Here we have 10 films that contain selenium, and for each one the band gap and ionisation energy were calculated with revTPSS, using VASP. All crystal structures had been relaxed with PBEsol before these calculations were run.

| crystal | crystal structure | film | band gap (eV) | ionisation energy (eV) |
|---|---|---|---|---|
| MgHgTeSe(11-20) | P3m1 | 6.7 Å | 1.7 | 5.7 |
| ZnSe(110) | – | 10 Å, Se at the surface | 2.1 | 5.7 |
| LiInSe2(110) | I-42d | 6.3 Å | 2.1 | 5.8 |
| SnPbSe2(11-20) | R-3m | 8.5 Å | 0.9 | 4.5 |
| Zn3Cd2Se2S3(11-20) | R3m | 6.0 Å | 2.3 | 6.0 |
| Zn5Se3O2(110) | – | 10 Å, O at the surface | 0.6 | 5.2 |
| CsKSe(110) | half-Heusler | 11.3 Å | 2.0 | 3.3 |
| SnPbSeS(11-20) | R3m | 6.3 Å | 0.3 | 4.2 |
| ZrHfSe2O2(010) | – | 7 Å, Se at the surface | 0.2 | 4.5 |
| Sn2TeSe(11-20) | R-3m | 4.3 Å | 1.1 | 4.8 |

The ionisation energy and the band gap go the same way on the whole, in that the higher the one, the larger the other, as a rule rather than without fail. The tendency does not hold for every pair. Zn5Se3O2(110) has the higher ionisation energy (5.2 eV against 3.3 eV for CsKSe(110)), yet its band gap of 0.6 eV is smaller than that of CsKSe(110), at 2.0 eV. Averaged over the 3 crystals that contain zinc, the ionisation energy is 5.6 eV. For the remaining ones it is 4.7 eV. If you run down the column, Zn3Cd2Se2S3(11-20) has the highest ionisation energy at 6.0 eV, and CsKSe(110) has the lowest at 3.3 eV.